Here are the Poisson's ratio, longitudinal speed of sound and elastic constant C33 I calculated for 16 crystals of space group R3m, using PBE as implemented in the unnamed plane-wave code. Keep in mind that these calculations say nothing about whether every one of these crystals can be made, and some are known only on paper.

| crystal | Poisson's ratio | longitudinal speed of sound (km/s) | C33 (GPa) |
|---|---|---|---|
| LiYTe2 | 0.400 | 2.4 | 22.88 |
| Bi5Sb3 | 0.280 | 2.5 | 32.14 |
| MgHgTeSe | 0.338 | 3.2 | 59.25 |
| Pb4TeSeS2 | 0.258 | 3.3 | 69.33 |
| Mg4TeSe3 | 0.338 | 4.3 | 71.15 |
| Cd3Hg2Se2S3 | 0.355 | 3.4 | 79.79 |
| Mg2Zn3Te3Se2 | 0.307 | 3.9 | 79.83 |
| In2SbAs | 0.282 | 3.6 | 79.92 |
| Zn3Cd2Te3Se2 | 0.311 | 3.5 | 80.16 |
| ZnCd3Se3S | 0.338 | 3.8 | 83.04 |
| Mg3ZnSe3S | 0.332 | 4.7 | 85.26 |
| BaSrCa2N2Cl2 | 0.265 | 4.8 | 93.75 |
| AlGaSbAs | 0.242 | 4.7 | 112.87 |
| Al2Ga3As4P | 0.238 | 5.3 | 137.80 |
| ZnBe3Se3S | 0.241 | 5.7 | 151.06 |
| SiC | 0.162 | 12.1 | 531.94 |

The Poisson's ratio ranges from 0.162 for SiC up to 0.400 for LiYTe2. The Poisson's ratio and the elastic constant C33 broadly run against each other here, so that a higher Poisson's ratio usually comes with a lower elastic constant C33. ZnCd3Se3S and Bi5Sb3 go against the trend. With a Poisson's ratio of 0.338, ZnCd3Se3S lies above Bi5Sb3 at 0.280, while its elastic constant C33 is higher, at 83.04 GPa against 32.14 GPa.